### Calculated density and volume per atom of crystals of three elements

The calculations used SevenNet-0+D3(BJ) as implemented in SevenNet 0.13.0. They were carried out for 12 crystals of three elements. The table gives the resulting density and volume per atom. The column of mean atomic mass was not calculated. It is derived from each formula.

| crystal | mean atomic mass (u) | density (g/cm³) | volume per atom (Å³) |
|---|---|---|---|
| CuBSe2 (I-42d) | 58.07 | 5.8 | 16.63 |
| GaInAs2 (R3m) | 83.60 | 5.4 | 25.70 |
| Ti5SiN8 (F-43m) | 27.11 | 4.4 | 10.28 |
| Sc5GaN6 (C2/m) | 31.55 | 4.8 | 10.90 |
| ZrHfO4 (P2_1/c) | 55.62 | 7.2 | 12.84 |
| Li2SiO3 (Cmc2_1) | 14.99 | 2.5 | 9.77 |
| HfSeS (P3m1) | 96.51 | 7.1 | 22.48 |
| AlGa3Sb4 (Cm) | 90.40 | 5.2 | 28.91 |
| CaTiO3 (P4mm) | 27.19 | 3.8 | 11.76 |
| ZnSn7O8 (Cm) | 64.02 | 6.3 | 16.85 |
| MgZn2O3 (P3m1) | 33.84 | 4.7 | 12.07 |
| Zn2Co3O8 (P6_3mc) | 33.50 | 5.6 | 9.88 |

Crystals with a higher density mostly have a higher mean atomic mass as well. ZrHfO4 does not fit this pattern when set beside AlGa3Sb4. Its density is higher, 7.2 g/cm³ against 5.2 g/cm³. Its mean atomic mass is lower, 55.62 u against 90.40 u. The volume per atom of AlGa3Sb4 is 28.91 Å³. For ZrHfO4 it is 12.84 Å³. This difference outweighs the heavier atoms of AlGa3Sb4. As a result, AlGa3Sb4 is less dense than ZrHfO4. No crystal in the table exceeds the density of ZrHfO4, which is 7.2 g/cm³. None falls below that of Li2SiO3, which is 2.5 g/cm³. ZrHfO4 and HfSeS have nearly the same density, 7.2 g/cm³ and 7.1 g/cm³. Their mean atomic masses differ clearly, 55.62 u against 96.51 u.